Crystals of space group P6/mmm compared by c-axis phonon-limited resistivity at 300 K, formation energy, product of resistivity and mean free path and electron–phonon coupling constant

Values for c-axis phonon-limited resistivity at 300 K, formation energy, product of resistivity and mean free path and electron–phonon coupling constant of 8 crystals of space group P6/mmm come from PBEsol calculations run in the unnamed plane-wave code.

| crystal | c-axis phonon-limited resistivity at 300 K (μΩ cm) | formation energy (eV/atom) | resistivity × mean free path (×10⁻¹⁶ Ω m²) | electron–phonon coupling λ |
|---|---|---|---|---|
| SrGa2Ag3 | 18 | -0.27 | 13.7 | 0.539 |
| LaPt5 | 14 | -0.73 | 10.6 | 0.429 |
| CaCu5 | 4 | -0.10 | 9.2 | 0.198 |
| YCu5 | 6 | -0.19 | 9.9 | 0.247 |
| ScB2 | 9 | -0.89 | 9.6 | 0.303 |
| AlB2 | 3 | -0.07 | 9.0 | 0.430 |
| BaAu5 | 13 | -0.44 | 14.4 | 0.461 |
| LaZn5 | 22 | -0.31 | 16.8 | 0.481 |

LaZn5 has the largest product of resistivity and mean free path (16.8 ×10⁻¹⁶ Ω m²), AlB2 the smallest (9.0 ×10⁻¹⁶ Ω m²). Crystals with a larger product of resistivity and mean free path mostly have a higher c-axis phonon-limited resistivity at 300 K too. YCu5 and ScB2 go against this: YCu5 has the larger product of resistivity and mean free path (9.9 ×10⁻¹⁶ Ω m² vs 9.6 ×10⁻¹⁶ Ω m²), yet its c-axis phonon-limited resistivity at 300 K is lower (6 μΩ cm vs 9 μΩ cm).